Table of electron mean free path at 300 K, formation energy and basal-plane Drude plasma energy for crystals of two elements

Below are electron mean free path at 300 K, formation energy and basal-plane Drude plasma energy of 15 crystals of two elements. We calculated them with the unnamed code at the PBEsol level.

```
crystal  structure  electron mean free path at 300 K (nm)  formation energy (eV/atom)  basal-plane Drude plasma energy (eV)
Zr2Si       I4/mcm                                    9.6                       -0.85                                 2.844
Zr3C2         R-3m                                   11.8                       -0.80                                 3.382
TaAl5          R32                                   18.2                       -0.19                                 3.694
LaPt5       P6/mmm                                    5.2                       -0.73                                 4.232
Ni2B        I4/mcm                                   10.9                       -0.35                                 4.568
Au2Sn       I4/mcm                                    7.1                       -0.09                                 5.478
NiCu          R-3m                                   26.3                        0.01                                 5.797
AgPt5       P4/mmm                                    6.0                        0.01                                 6.686
In2Ag       P4/mmm                                   11.7                       -0.03                                 7.631
CuW         P4/mmm                                    5.7                        0.35                                 8.181
Al2Cu        P-3m1                                   19.2                       -0.10                                 8.291
In2Ag       I4/mcm                                    9.8                       -0.05                                 8.335
RhRu          P3m1                                    6.3                        0.01                                 8.375
Al2Cu       I4/mcm                                   16.1                       -0.18                                 8.585
Al3Ag        P-6m2                                   12.9                       -0.03                                 8.726
```

Of all entries, NiCu has the longest electron mean free path at 300 K, 26.3 nm. LaPt5 has the shortest one, 5.2 nm. In these crystals, formation energy and electron mean free path at 300 K do not appear to be related in any clear way. The mean electron mean free path at 300 K is 16.8 nm for the 4 crystals that contain copper. It is 10.0 nm for all other entries.